Calculation record: surface energy and mean nearest-neighbour distance of films that contain oxygen

Listed below are 7 films that contain oxygen with their surface energy and mean nearest-neighbour distance, calculated in UPET at the PET-OMat-S+D3(BJ) level.

<table>
<tr><th>crystal</th><th>crystal structure</th><th>film</th><th>surface energy (J/m²)</th><th>mean nearest-neighbour distance (Å)</th></tr>
<tr><td>BeO(11-20)</td><td>wurtzite</td><td>4.0 Å</td><td>1.97</td><td>1.57</td></tr>
<tr><td>HfSiO4(110)</td><td>I4_1/amd</td><td>11.7 Å</td><td>1.57</td><td>1.72</td></tr>
<tr><td>ZrGeO4(001)</td><td>I4_1/a</td><td>10.5 Å</td><td>1.22</td><td>1.84</td></tr>
<tr><td>Na3VO4(100)</td><td>I-42m</td><td>5.0 Å</td><td>0.90</td><td>1.90</td></tr>
<tr><td>ZrO2(100)</td><td>P4_2/nmc</td><td>5.3 Å</td><td>1.98</td><td>2.07</td></tr>
<tr><td>PbO2(100)</td><td>Pbcn</td><td>7.6 Å</td><td>1.29</td><td>2.14</td></tr>
<tr><td>Sr2HfO4(010)</td><td>Pbam</td><td>10.3 Å</td><td>1.42</td><td>2.18</td></tr>
</table>

The table shows no clear relation between the mean nearest-neighbour distance and the surface energy. The mean nearest-neighbour distance ranges from 1.57 Å for BeO(11-20) to 2.18 Å for Sr2HfO4(010).